Calculated volume per atom and density for crystals of space group Cm

These 13 crystals of space group Cm are listed with their volume per atom and density, which we calculated with PBEsol in VASP. The mean atomic mass is not a calculated result. It follows directly from the formula.

```
crystal	volume per atom (Å³)	mean atomic mass (u)	density (g/cm³)
ScHfVW2Mo	17.279	123	11.8
ZrTi6C2N5	9.898	34	5.7
Ta3VN5	10.613	74	11.5
SnPb5Se3S3	26.694	124	7.7
Y2GaN3	15.159	48	5.3
Cd6TeSe5	29.187	100	5.7
YGa4InN6	12.847	47	6.1
TaNbMo2As8	17.154	89	8.6
Sb4Te3Se3	28.465	111	6.5
In3Cu5O4	15.538	61	6.5
AlGa2InPN3	14.119	44	5.2
HfCrCN	10.168	64	10.5
AlGaTe3	28.213	96	5.6
```

Looking at volume per atom, the range runs from 9.898 Å³ for ZrTi6C2N5 up to 29.187 Å³ for Cd6TeSe5. Sort by volume per atom and the mean atomic mass mostly climbs along, though a few crystals step out of line. Take Y2GaN3 and Ta3VN5: the volume per atom is larger for Y2GaN3 (15.159 Å³ against 10.613 Å³), but the mean atomic mass is lower (48 u against 74 u). Cd6TeSe5 and SnPb5Se3S3 likewise go against the tendency. Although Cd6TeSe5 has a larger volume per atom than SnPb5Se3S3 (29.187 Å³ and 26.694 Å³), the mean atomic mass of Cd6TeSe5 is lower (100 u and 124 u). For the 3 crystals that contain tellurium, the mean volume per atom comes to 28.622 Å³. The others average 14.947 Å³.